**Minimum optical phonon frequency, maximum zone-centre phonon frequency without LO shift and formation energy across crystals of space group P4/mmm**

Each of the 6 crystals of space group P4/mmm below appears with its minimum optical phonon frequency, maximum zone-centre phonon frequency without LO shift and formation energy. The values come from calculations with PBE in CP2K 2026.2.

| crystal | min. optical phonon at Γ (cm⁻¹) | max. phonon at Γ, no LO shift (cm⁻¹) | formation energy (eV/atom) |
|---|---|---|---|
| AlIn | 109.1 | 195.62 | 0.1774 |
| TaNbRu2 | 106.0 | 201.25 | −0.2922 |
| Cd7Si | 40.2 | 127.03 | 0.1442 |
| Sr2SnPbO6 | −73.2 | 663.21 | −1.7796 |
| Li2TaNbO6 | −232.9 | 885.94 | −2.5299 |
| K2ZrWO6 | −261.9 | 792.76 | −2.4637 |

Li2TaNbO6 has the lowest formation energy of the set and AlIn the highest, with −2.5299 eV/atom and 0.1774 eV/atom. Crystals with a higher formation energy tend to have a lower maximum zone-centre phonon frequency without LO shift. Compare AlIn with Cd7Si: the formation energy of AlIn, 0.1774 eV/atom, exceeds that of Cd7Si, 0.1442 eV/atom, yet the maximum zone-centre phonon frequency without LO shift of AlIn, 195.62 cm⁻¹, is higher than the 127.03 cm⁻¹ of Cd7Si. Averaged over the 3 crystals that contain oxygen, the formation energy comes to −2.2577 eV/atom, compared with 0.0098 eV/atom for the rest. The table lists imaginary phonon frequencies as negative numbers. Any negative entry therefore marks a structure that is not stable in the form given.